Below are AM05 values of effective hole mass and band gap for 9 crystals of space group P3m1, obtained with VASP. Structures were relaxed beforehand with PBEsol. The mean atomic mass requires no calculation beyond the formula.

| crystal | hole mass (mₑ) | band gap (eV) | mean atomic mass (u) |
|---|---|---|---|
| MgCd2Te2Se | 0.260 | 0.651 | 97.2 |
| MgZnCd4Te4Se2 | 0.218 | 0.561 | 100.6 |
| ZrSiC2 | 0.614 | 0.787 | 35.8 |
| ScAl2N3 | 1.887 | 2.963 | 23.5 |
| HfSiSn2O8 | 3.220 | 2.892 | 47.7 |
| Al2GaBN4 | 0.717 | 3.305 | 23.8 |
| ScAl2GaN4 | 0.793 | 2.880 | 28.1 |
| HfSi7C8 | 0.825 | 0.889 | 29.4 |
| TiSiSn2O8 | 3.059 | 3.067 | 36.8 |

Al2GaBN4 has the largest band gap (3.305 eV), MgZnCd4Te4Se2 the smallest (0.561 eV). Where the band gap is larger, the effective hole mass is usually larger too. The trend does not hold for Al2GaBN4 and HfSiSn2O8: with a larger band gap (3.305 eV against 2.892 eV), Al2GaBN4 has a smaller effective hole mass (0.717 mₑ against 3.220 mₑ).